Computed minimum optical phonon frequency, transverse speed of sound and bulk modulus for a set of crystals that contain tantalum

The following table gives the minimum optical phonon frequency, transverse speed of sound and bulk modulus of 9 crystals that contain tantalum, as calculated in tblite 0.8.0 with GFN1-xTB. The mean atomic mass column follows from the chemical formula and does not depend on the calculations.

```json
[
  {"crystal": "TaSi5C6", "structure": "P31m", "min. optical phonon at Γ (cm⁻¹)": 129.0, "transverse speed of sound (km/s)": 4.201, "bulk modulus (GPa)": 186.9, "mean atomic mass (u)": 32.79},
  {"crystal": "TaW6", "structure": "C2/m", "min. optical phonon at Γ (cm⁻¹)": 89.8, "transverse speed of sound (km/s)": 2.903, "bulk modulus (GPa)": 309.4, "mean atomic mass (u)": 183.43},
  {"crystal": "TaW7", "structure": "P2/m", "min. optical phonon at Γ (cm⁻¹)": 76.4, "transverse speed of sound (km/s)": 2.905, "bulk modulus (GPa)": 312.4, "mean atomic mass (u)": 183.48},
  {"crystal": "TaSi4C5", "structure": "Cm", "min. optical phonon at Γ (cm⁻¹)": 54.9, "transverse speed of sound (km/s)": 4.145, "bulk modulus (GPa)": 183.8, "mean atomic mass (u)": 35.33},
  {"crystal": "TaSi5Ge6", "structure": "C2", "min. optical phonon at Γ (cm⁻¹)": 50.4, "transverse speed of sound (km/s)": 2.264, "bulk modulus (GPa)": 76.9, "mean atomic mass (u)": 63.10},
  {"crystal": "TaSi3Ge4", "structure": "P-43m", "min. optical phonon at Γ (cm⁻¹)": 42.8, "transverse speed of sound (km/s)": 1.935, "bulk modulus (GPa)": 77.9, "mean atomic mass (u)": 69.47},
  {"crystal": "TaSi3Ge3C", "structure": "P3m1", "min. optical phonon at Γ (cm⁻¹)": 42.2, "transverse speed of sound (km/s)": 2.587, "bulk modulus (GPa)": 90.8, "mean atomic mass (u)": 61.89},
  {"crystal": "TaW7", "structure": "Cmmm", "min. optical phonon at Γ (cm⁻¹)": 41.5, "transverse speed of sound (km/s)": 2.787, "bulk modulus (GPa)": 281.3, "mean atomic mass (u)": 183.48},
  {"crystal": "TaSi3Ge4", "structure": "Amm2", "min. optical phonon at Γ (cm⁻¹)": 25.7, "transverse speed of sound (km/s)": 1.919, "bulk modulus (GPa)": 77.2, "mean atomic mass (u)": 69.47}
]
```

Of the crystals in the table, TaW7 (P2/m) has the highest bulk modulus, at 312.4 GPa, and TaSi5Ge6 has the lowest, at 76.9 GPa. The transverse speed of sound and the bulk modulus mostly move in the same direction. A crystal with a higher transverse speed of sound usually also has a higher bulk modulus. Comparing TaSi5C6 with TaW6 shows an exception. The transverse speed of sound of TaSi5C6 is higher (4.201 km/s against 2.903 km/s), while its bulk modulus is lower (186.9 GPa against 309.4 GPa).